## Table of minimum direct gap and electron affinity for films that contain selenium

The minimum direct gap and electron affinity of 14 films that contain selenium are collected here. Each value is the result of a calculation with PBE in GPAW 26.7.0 with local orbitals. The structures were relaxed with a different method, PBEsol, before these calculations.

| crystal | crystal structure | film | minimum direct gap (eV) | electron affinity (eV) |
|---|---|---|---|---|
| ZrHfSe4(100) | I-4m2 | 10.5 Å | 0.743 | 5.25 |
| OsSbSe(010) | P2_1/c | 6.3 Å | 0.348 | 4.43 |
| InCuSe2(110) | I-42d | 8.2 Å | 0.712 | 4.08 |
| GaCuSe2(110) | I-42d | 13.8 Å | 0.881 | 3.95 |
| NaBiSeS(11-20) | R3m | 6.1 Å | 0.727 | 3.90 |
| GaCuSeS(010) | Cc | 11.5 Å | 1.154 | 3.85 |
| Cu2GeSe3(100) | Imm2 | 4.0 Å | 0.574 | 3.80 |
| ZnSe(110) | zinc blende | 8.0 Å | 2.014 | 3.68 |
| NaBiSe2(11-20) | R3m | 7.4 Å | 1.487 | 3.59 |
| Si5Se2O8(001) | – | 9 Å, Se at the surface | 2.652 | 3.53 |
| PbSe(001) | rock salt | 9.2 Å | 0.734 | 3.50 |
| ZnCdSe2(11-20) | P3m1 | 4.1 Å | 2.630 | 3.28 |
| SnPbSe2(11-20) | R-3m | 4.3 Å | 1.375 | 3.23 |
| Cd2TeSe(11-20) | P3m1 | 4.4 Å | 2.428 | 3.18 |

Crystals with a larger minimum direct gap tend to have a smaller electron affinity. Compare ZrHfSe4(100) with Cu2GeSe3(100). With 0.743 eV against 0.574 eV, ZrHfSe4(100) has the larger minimum direct gap. Its electron affinity, however, is larger, at 5.25 eV against 3.80 eV. The tendency also fails for GaCuSeS(010) and PbSe(001). With 1.154 eV against 0.734 eV, GaCuSeS(010) has the larger minimum direct gap, but its electron affinity is larger: 3.85 eV compared with 3.50 eV for PbSe(001).